## The formation energy, volume per atom and density of crystals that contain potassium

In the following table, 11 crystals that contain potassium are compared by their formation energy, volume per atom and density, each value calculated with r2SCAN in VASP.

```
crystal                   formation energy (eV/atom)  volume per atom (Å³)  density (g/cm³)
K4BeAsP (R3m)                                −0.5400                 33.28             1.93
CsKGeH6O6 (R3)                               −1.4232                 11.10             3.46
KCdI3 (cubic perovskite)                     −1.1513                 42.00             4.21
K4HfCS6 (Imm2)                               −1.1336                 28.83             2.59
K2AgP (Cmcm)                                 −0.4460                 28.11             3.21
K2WCl6 (Fm-3m)                               −1.5278                 25.92             3.38
KScZr2O6 (Pmm2)                              −3.3431                 14.17             4.25
KLaZr2O6 (Amm2)                              −3.5403                 14.21             5.33
K2La2Si3O10 (I4/mmm)                         −2.9724                 11.53             5.09
KSnSb (P6_3mc)                               −0.4291                 36.86             4.20
KLaZrTiO6 (I-4)                              −3.4314                 12.88             5.32
```

The density spans from 1.93 g/cm³ for K4BeAsP up to 5.33 g/cm³ for KLaZr2O6. A tendency can be seen for the formation energy to be lower in crystals whose density is higher. For KSnSb and K4HfCS6 the tendency does not hold. With 4.20 g/cm³, the density of KSnSb is higher than the 2.59 g/cm³ of K4HfCS6, yet its formation energy, −0.4291 eV/atom, is higher than −1.1336 eV/atom. Further, the formation energy of KCdI3 (−1.1513 eV/atom) is higher than that of K2WCl6 (−1.5278 eV/atom), even though KCdI3 has the higher density of the two, with 4.21 g/cm³ against 3.38 g/cm³.